I computed the elastic constant C13, bulk modulus and volume per atom of 9 crystals of space group R3m that contain bismuth at the PBEsol level with VASP, and the table below summarizes the values.

| crystal | C13 (GPa) | bulk modulus (GPa) | volume per atom (Å³) |
|---|---|---|---|
| NaBiTeSe | 21 | 33.0 | 29.2 |
| InCdBiTe | 24 | 37.6 | 36.2 |
| GaInBiAs | 28 | 47.8 | 29.9 |
| BiAs | 31 | 49.7 | 27.2 |
| AgBiPI | 45 | 54.5 | 25.7 |
| Al3GaBiAs3 | 32 | 60.9 | 24.9 |
| AlBBiAs | 31 | 72.9 | 21.8 |
| Y2CoAgBi2 | 53 | 79.5 | 23.5 |
| MgTiNi2Bi2 | 62 | 97.3 | 18.7 |

MgTiNi2Bi2 has the highest bulk modulus in the table, at 97.3 GPa, while the lowest bulk modulus, 33.0 GPa, belongs to NaBiTeSe. The bulk modulus and the volume per atom mostly move in opposite directions in this table: a higher bulk modulus usually goes with a smaller volume per atom. The tendency does not hold for InCdBiTe and NaBiTeSe. The bulk modulus of InCdBiTe is higher (37.6 GPa, against 33.0 GPa for NaBiTeSe). Its volume per atom is larger (36.2 Å³, against 29.2 Å³).